This table covers 6 crystals that contain vanadium. Their elastic constant C11, Young's modulus, Poisson's ratio and density were calculated with PBEsol using CP2K.

\begin{tabular}{lrrrrr}
\hline
crystal & structure & C11 (GPa) & Young's modulus (GPa) & Poisson's ratio & density (g/cm³) \\
\hline
VN & rock salt & 688 & 441 & 0.29 & 6.33 \\
Zr3VC4 & Pm-3m & 520 & 427 & 0.22 & 6.55 \\
V2FeW & Heusler & 470 & 312 & 0.30 & 11.05 \\
VCoSi & half-Heusler & 354 & 289 & 0.27 & 5.92 \\
VFeBi & half-Heusler & 266 & 66 & 0.43 & 10.13 \\
VNiSb & half-Heusler & 206 & 133 & 0.34 & 7.61 \\
\hline
\end{tabular}

In most cases, a crystal whose Poisson's ratio is higher also has a higher density. Compared with Zr3VC4, VN has a higher Poisson's ratio, 0.29 against 0.22. Even so, its density of 6.33 g/cm³ is lower than that of Zr3VC4, 6.55 g/cm³. The density ranges from 5.92 g/cm³ for VCoSi to 11.05 g/cm³ for V2FeW.